Using MACE 0.3.16 at the MACE-MPA-0 level, the Poisson's ratio, transverse speed of sound, maximum zone-centre phonon frequency without LO shift and formation energy were worked out for 17 crystals of space group Amm2 that contain palladium, as the table shows.

| crystal | Poisson's ratio | transverse speed of sound (km/s) | max. phonon at Γ, no LO shift (cm⁻¹) | formation energy (eV/atom) |
|---|---|---|---|---|
| Pd3PtSi2Ge2 | 0.3412 | 2.202 | 288 | -0.4513 |
| CoNi2Pd3 | 0.3476 | 2.385 | 233 | 0.0848 |
| Zr3CoPd2Ge3 | 0.2901 | 2.961 | 237 | -0.8099 |
| Pd5PtSi3 | 0.3732 | 2.221 | 367 | -0.6974 |
| Ti3CoPd2Ge3 | 0.3133 | 2.897 | 264 | -0.6587 |
| PdPt5Ge3 | 0.4182 | 1.454 | 236 | -0.3981 |
| Pd3PtSi4 | 0.3318 | 2.581 | 342 | -0.5290 |
| La2Al4Ag3Pd3 | 0.2981 | 2.329 | 323 | -0.6189 |
| Ni3Pd2PtSi3 | 0.3494 | 2.508 | 361 | -0.6269 |
| Co3Pd2PtSi3 | 0.3385 | 2.688 | 352 | -0.5115 |
| Fe3NiPdPt | 0.3149 | 2.605 | 219 | -0.1051 |
| Fe3CoNiPd | 0.3236 | 2.686 | 221 | 0.0044 |
| NiPd5Ge3 | 0.3783 | 1.987 | 245 | -0.5021 |
| Ni2PdPt3Si3 | 0.4003 | 1.687 | 412 | -0.5611 |
| Ta3CoPd2Ge3 | 0.3296 | 2.420 | 277 | -0.3500 |
| Ni2Pd3PtSi3 | 0.3484 | 2.466 | 378 | -0.6509 |
| CoNi3Pd2 | 0.3061 | 2.918 | 239 | 0.0305 |

Broadly, the crystals with the higher Poisson's ratios were those with the lower transverse speeds of sound. The tendency did not hold for Co3Pd2PtSi3 and La2Al4Ag3Pd3. Although Co3Pd2PtSi3 had the higher Poisson's ratio, 0.3385 against 0.2981, its transverse speed of sound was higher (2.688 km/s against 2.329 km/s).

The 7 crystals that contain cobalt had a mean Poisson's ratio of 0.3213, the rest one of 0.3554. No crystal in the table exceeded the Poisson's ratio of PdPt5Ge3, which came to 0.4182, and none fell below the 0.2901 of Zr3CoPd2Ge3.